Table of minimum direct gap, electron affinity and ionisation energy for films that contain aluminium

The table lists the minimum direct gap, electron affinity and ionisation energy of 14 films that contain aluminium, calculated with PBEsol in CP2K. Before these calculations, the structures had been relaxed using r2SCAN.

| crystal | crystal structure | film | minimum direct gap (eV) | electron affinity (eV) | ionisation energy (eV) |
|---|---|---|---|---|---|
| LaAlO3(11-20) | R-3c | 8.0 Å | 3.7 | 2.5 | 6.2 |
| Li5AlO4(010) | Pmmn | 9.6 Å | 3.3 | 1.7 | 4.9 |
| Al5As3P2(11-20) | R3m | 4.0 Å | 2.1 | 3.9 | 6.0 |
| AlGa2InP4(010) | Cm | 3.9 Å | 2.1 | 4.0 | 5.9 |
| AlAs(11-20) | wurtzite | 10.0 Å | 1.8 | 3.8 | 5.3 |
| AlGaIn3P5(11-20) | R3m | 8.1 Å | 1.6 | 4.0 | 5.4 |
| AlGa4Sb2As3(11-20) | R3m | 4.1 Å | 1.6 | 3.7 | 5.0 |
| Al2SbAs(11-20) | P3m1 | 12.5 Å | 1.1 | 3.9 | 4.8 |
| Al2B3As5(100) | C2 | 12.4 Å | 0.9 | 3.6 | 4.5 |
| Al2In3As3P2(010) | Cm | 6.2 Å | 0.8 | 4.7 | 5.3 |
| Al2PN(11-20) | R3m | 5.2 Å | 0.8 | 4.5 | 5.3 |
| AlInCu2O4(10-10) | P-3m1 | 8.0 Å | 0.8 | 4.6 | 4.9 |
| AlGaAsN(11-20) | R3m | 7.1 Å | 0.4 | 4.6 | 5.0 |
| Al4GaSb2As3(11-20) | R3m | 6.2 Å | 0.2 | 5.0 | 5.1 |

The minimum direct gap ranges from 0.2 eV for Al4GaSb2As3(11-20) to 3.7 eV for LaAlO3(11-20). As a rule, though not always, a larger electron affinity comes with a smaller minimum direct gap. Compare AlGa2InP4(010) and Al2B3As5(100): the electron affinity is larger for AlGa2InP4(010) (4.0 eV as opposed to 3.6 eV), yet the minimum direct gap of AlGa2InP4(010) is larger, at 2.1 eV against 0.9 eV. Crystals that contain oxygen, of which there are 3, have a mean minimum direct gap of 2.6 eV. The rest average 1.2 eV.